# Calculated shear modulus and minimum optical phonon frequency of crystals of space group P3m1

The table lists shear modulus and minimum optical phonon frequency for 9 crystals of space group P3m1. All values were calculated with PET-OMAD-S in UPET 0.3.1.

```
crystal     shear modulus (GPa)  min. optical phonon at Γ (cm⁻¹)
HfTi2Mo3N6               173.94                               83
Ge7C                      42.68                               47
GaB2P3                    62.47                              103
Si5Ge                     48.84                               77
Al2InB3N6                108.09                               83
Hg8SeS7                   13.38                               12
AlGa3In2N6                76.50                               54
Ta2V3MoC6                167.86                               68
Zn6CdHgS8                 27.26                               20
```

Crystals with a higher minimum optical phonon frequency mostly have a higher shear modulus as well. GaB2P3 and Ta2V3MoC6 go against this: GaB2P3 has the higher minimum optical phonon frequency of the two (103 cm⁻¹ against 68 cm⁻¹), yet its shear modulus is lower, 62.47 GPa against 167.86 GPa. Another case runs against the tendency. The minimum optical phonon frequency of Si5Ge (77 cm⁻¹) is higher than that of AlGa3In2N6 (54 cm⁻¹), whereas the shear modulus of Si5Ge (48.84 GPa) is lower than the shear modulus of AlGa3In2N6 (76.50 GPa).